### Ionisation energy and band gap across films that contain arsenic

For 6 films that contain arsenic we calculated the ionisation energy and band gap with WC in PySCF, and the results are gathered in the table below. These calculations start from structures that had already been relaxed with r2SCAN.

```
crystal,crystal structure,film,ionisation energy (eV),band gap (eV)
CdSnAs2(110),I-42d,8.7 Å,4.841,0.68
AlTlAsP(11-20),P3m1,12.3 Å,4.742,0.51
InAs(110),zinc blende,8.6 Å,4.780,0.83
In3Sb2As(100),I-4m2,6.8 Å,4.549,0.16
Al2SbAs(11-20),R3m,8.4 Å,4.990,0.90
Al2InAs3(11-20),P3m1,8.2 Å,5.120,1.18
```

Looking at the band gap, the values span from 0.16 eV for In3Sb2As(100) to 1.18 eV for Al2InAs3(11-20). There is a general tendency for the band gap to be larger in crystals whose ionisation energy is higher, with some exceptions. One exception to this is CdSnAs2(110), which has a higher ionisation energy than InAs(110) (4.841 eV against 4.780 eV), yet its band gap of 0.68 eV is smaller than the 0.83 eV of InAs(110). If we separate out the 3 crystals that contain aluminium, their mean band gap is 0.86 eV, against 0.56 eV for the remainder of the table.